Computed shear modulus, bulk modulus and volume per atom for crystals of two elements

We calculate shear modulus, bulk modulus and volume per atom for 14 crystals of two elements with revPBE, running SIESTA 5.4.2, and list the results below.

| crystal | structure | shear modulus (GPa) | bulk modulus (GPa) | volume per atom (Å³) |
|---|---|---|---|---|
| SiC | P6_3mc | 189 | 210.7 | 10.657 |
| TiN | rock salt | 181 | 264.6 | 9.765 |
| Li3Au | Fm-3m | 12 | 36.3 | 15.833 |
| HfRu | CsCl type | 97 | 195.3 | 17.377 |
| SiGe3 | P-4m2 | 51 | 62.6 | 23.987 |
| Al2Ir | P4/mmm | 71 | 145.7 | 17.418 |
| TiC | rock salt | 176 | 240.9 | 10.328 |
| GaRu | CsCl type | 84 | 179.5 | 14.239 |
| LaBi | NiAs type | 21 | 43.1 | 39.196 |
| TaC | zinc blende | 79 | 220.9 | 14.220 |
| WO3 | P6/mmm | 111 | 170.7 | 15.530 |
| ZnSe | zinc blende | 19 | 44.1 | 24.995 |
| WMo | CsCl type | 134 | 283.9 | 16.155 |
| TaNb | CsCl type | 49 | 184.5 | 18.469 |

The table shows the volume per atom mostly running against the shear modulus: higher shear modulus, smaller volume per atom. SiGe3 and Li3Au do not fit the tendency. With the higher shear modulus (51 GPa against 12 GPa), SiGe3 still has the larger volume per atom (23.987 Å³ against 15.833 Å³). One more counterexample comes from WMo and TaC. For shear modulus, we get 134 GPa for WMo and 79 GPa for TaC. For volume per atom, we get 16.155 Å³ for WMo and 14.220 Å³ for TaC. So WMo has the higher shear modulus but the larger volume per atom. The volume per atom spans from 9.765 Å³ for TiN to 39.196 Å³ for LaBi. Mean volume per atom: 11.735 Å³ for the 3 crystals that contain carbon, 19.360 Å³ for all others.